Using GPAW with PBE, the effective electron mass, mean nearest-neighbour distance, band gap and formation energy were calculated for 14 crystals that contain cadmium, and the table below presents them side by side.

\begin{tabular}{lrrrrr}
\hline
crystal & structure & electron mass (mₑ) & mean nearest-neighbour distance (Å) & band gap (eV) & formation energy (eV/atom) \\
\hline
MgZn2CdO4 & P-42m & 0.171 & 2.03 & 0.8 & -1.59 \\
Cs2ZnCdBr3Cl3 & P3m1 & 0.384 & 2.83 & 3.3 & -1.45 \\
ZnBe2Cd4HgSe8 & Cm & 0.092 & 2.44 & 0.7 & -0.56 \\
CdPb2Te2Se & P3m1 & 0.481 & 2.93 & 1.0 & -0.34 \\
CdSb2 & Pna2\_1 & 0.114 & 2.83 & 0.6 & -0.03 \\
MgCd3S4 & Amm2 & 0.161 & 2.51 & 1.5 & -0.85 \\
CdPdO2 & Pmna & 0.558 & 2.09 & 0.8 & -0.70 \\
Cd2PbSe3 & I-4m2 & 0.269 & 2.74 & 0.9 & -0.52 \\
ZnCdF4 & I4\_1/a & 0.404 & 2.02 & 3.3 & -2.21 \\
Cs2CdHgF6 & Fm-3m & 0.402 & 2.47 & 1.9 & -2.22 \\
Ca2ZnCdO4 & P-42m & 0.315 & 2.11 & 1.5 & -1.97 \\
SrMg2CdH8 & P-3m1 & 0.376 & 1.98 & 1.8 & 0.06 \\
Cd3HgSeS3 & Pm & 0.066 & 2.58 & 0.5 & -0.53 \\
Cd4TeSe2S & Pmm2 & 0.059 & 2.65 & 0.3 & -0.58 \\
\hline
\end{tabular}

The table suggests that the band gap follows the effective electron mass in the same direction, so that a larger effective electron mass generally goes along with a larger band gap. Compare CdPdO2 with SrMg2CdH8: CdPdO2 has the larger effective electron mass, 0.558 mₑ against 0.376 mₑ, while its band gap of 0.8 eV is smaller than the 1.8 eV of SrMg2CdH8. Of all the crystals in the table, CdPdO2 has the largest effective electron mass, at 0.558 mₑ, whereas Cd4TeSe2S has the smallest effective electron mass, at 0.059 mₑ. Although ZnCdF4 and Cs2CdHgF6 hardly differ in effective electron mass (0.404 mₑ and 0.402 mₑ), they are clearly apart in band gap, the values being 3.3 eV for ZnCdF4 and 1.9 eV for Cs2CdHgF6.